Calculated density of states near the Fermi level, mean nearest-neighbour distance and formation energy for crystals that contain nickel

The table gives density of states near the Fermi level, mean nearest-neighbour distance and formation energy for 16 crystals that contain nickel, calculated with PBE in VASP 6.6.1.

```
crystal             DOS within 0.2 eV of the Fermi level (states/eV per atom)  mean nearest-neighbour distance (Å)  formation energy (eV/atom)
NiAg3 (Pmm2)                                                            0.619                                2.788                      0.1815
InNi2Bi (Immm)                                                          0.647                                2.787                      0.1651
NiAg7 (Cmmm)                                                            0.378                                2.846                      0.0921
Fe3Ni4Hg (Pmmm)                                                         0.814                                2.509                      0.0896
CoNi2Cu4 (Imm2)                                                         1.047                                2.483                      0.0765
NiCu5 (P4/mmm)                                                          0.490                                2.536                      0.0087
Mn4FeNi5 (P4/mmm)                                                       0.713                                2.521                     -0.0236
Ni3Cu2AgSn2 (Pmm2)                                                      0.581                                2.649                     -0.0309
FeNi4 (C2/m)                                                            1.262                                2.490                     -0.0323
Ni5CuSb2 (Amm2)                                                         0.810                                2.573                     -0.1016
TiNiMo2Si4 (Pm)                                                         0.494                                2.427                     -0.3761
Al3FeNi3Cu (P4mm)                                                       0.518                                2.470                     -0.4363
Ni3Pd2PtSi2 (Pm)                                                        0.494                                2.370                     -0.4725
NiMoP2 (P6_3/mmc)                                                       0.310                                2.348                     -0.5971
ScNiAu2O4 (P-3m1)                                                       0.311                                2.052                     -1.3653
LaYNi2O6 (P4/mmm)                                                       0.238                                2.041                     -2.0849
```

Broadly, formation energy rises with mean nearest-neighbour distance. An exception is Ni5CuSb2. Its mean nearest-neighbour distance, 2.573 Å, is larger than that of CoNi2Cu4, 2.483 Å, but its formation energy, -0.1016 eV/atom, is lower than the 0.0765 eV/atom of CoNi2Cu4. Of all entries, NiAg3 has the highest formation energy (0.1815 eV/atom) and LaYNi2O6 the lowest (-2.0849 eV/atom).